Minimum direct gaps of crystals that contain hafnium

The minimum direct gaps of 9 crystals that contain hafnium were calculated with SCAN in VASP 6.6.1 and are gathered in the table that follows. Atomic positions and cells were taken from a prior relaxation with PBEsol. The mean atomic mass in the table is not a calculated result but follows directly from the chemical formula.

| crystal | structure | mean atomic mass (u) | minimum direct gap (eV) |
|---|---|---|---|
| Ba3HfTi2O9 | P4/mmm | 55.35 | 2.30 |
| BaHfAl2O6 | I-42m | 46.58 | 3.79 |
| SrHf2PbO6 | I-42m | 74.78 | 3.84 |
| Sr2HfO4 | I4/mmm | 59.68 | 4.31 |
| SrCaHf2O6 | P4/mmm | 58.07 | 4.34 |
| SrHfO3 | P4/mbm | 62.82 | 4.37 |
| HfO2 | rutile | 70.16 | 4.43 |
| SrHfO3 | R3m | 62.82 | 4.63 |
| HfSiO4 | I4_1/amd | 45.10 | 6.35 |

At 6.35 eV, the minimum direct gap of HfSiO4 is the largest listed, whereas that of Ba3HfTi2O9, at 2.30 eV, is the smallest. Whatever the mean atomic mass, the minimum direct gap varies without any evident dependence on it in this set.